# Calculated refractive index and band gap for crystals that contain nitrogen

For 17 crystals that contain nitrogen, the refractive index and band gap were calculated with PBEsol using VASP. The values are given below.

| crystal | structure | long-wavelength refractive index | band gap (eV) |
|---|---|---|---|
| Sc5AlN6 | R32 | 2.716 | 0.6 |
| Sc2AlGaInN5 | Imm2 | 2.933 | 1.4 |
| Al3As2N | Cmc2_1 | 3.057 | 1.5 |
| ScB3N4 | P3m1 | 2.675 | 1.5 |
| HfSi5N8 | R-3m | 2.504 | 1.8 |
| Sc3GaN4 | P-43m | 2.589 | 1.9 |
| AlIn2B3N6 | P31m | 2.530 | 2.0 |
| Zr3Si3N8 | P-6 | 2.465 | 2.0 |
| ZnCdC2N4 | P-3m1 | 2.182 | 2.1 |
| Al3GaInB3N8 | Pm | 2.355 | 2.3 |
| GeN2 | Pa-3 | 2.705 | 2.4 |
| ScAl2InN4 | I-4 | 2.451 | 2.5 |
| AlBN2 | C2 | 2.240 | 2.6 |
| LiH2N | I-4 | 1.685 | 3.2 |
| LiH2N | Fddd | 1.687 | 3.3 |
| Al5B3N8 | Pm | 2.207 | 3.8 |
| MgCN2 | I-42d | 1.692 | 4.1 |

Where a crystal has a larger band gap than another, its refractive index is in most cases lower. Exceptions exist, such as GeN2 compared with HfSi5N8. The band gap of GeN2 (2.4 eV) is larger than that of HfSi5N8 (1.8 eV), but its refractive index (2.705) is higher than 2.504.

Averaged over the 5 crystals that contain scandium, the refractive index comes to 2.673, while the other crystals give a mean of 2.276. In terms of refractive index, Al3As2N comes out on top with 3.057, and LiH2N (I-4) at the bottom with 1.685. It cannot be concluded from such calculations that every one of these crystals can be synthesised. Some are known only as hypothetical structures.